Summary of elastic constant C44, maximum zone-centre phonon frequency without LO shift and formation energy for crystals that contain tellurium

This memo reports the elastic constant C44, maximum zone-centre phonon frequency without LO shift and formation energy of 13 crystals that contain tellurium. All values were calculated with r2SCAN using GPAW.

```
crystal	C44 (GPa)	max. phonon at Γ, no LO shift (cm⁻¹)	formation energy (eV/atom)
NaAlCd2Te4 (I-42m)	16.23	307.9	-0.6850
MgCdHgTe3 (P3m1)	11.96	254.3	-0.6091
GaAgTe2 (I-42d)	24.73	203.6	-0.3502
Zn4TeSe3 (P-43m)	39.81	200.5	-0.7646
ZnTe (P6_422)	32.15	190.4	-0.4099
Zn3HgTe4 (P3m1)	17.70	190.1	-0.4617
InTlTe2 (I4/mcm)	13.54	187.1	-0.4846
ZnTe (wurtzite)	21.02	176.4	-0.5688
ZnTe (zinc blende)	34.58	175.6	-0.5748
ZnCdTe2 (P3m1)	15.28	171.0	-0.5433
YTe (rock salt)	10.58	169.6	-1.5392
PdTe (NiAs type)	14.97	169.1	-0.3590
HgTe (zinc blende)	20.23	101.5	-0.2281
```

- Of the crystals in the table, Zn4TeSe3 has the highest elastic constant C44, at 39.81 GPa, and YTe has the lowest, at 10.58 GPa.
- The values of maximum zone-centre phonon frequency without LO shift do not follow those of elastic constant C44 in any recognizable pattern here.
- Separating the 6 crystals that contain zinc from the rest gives mean elastic constants C44 of 26.76 GPa and 16.03 GPa, respectively.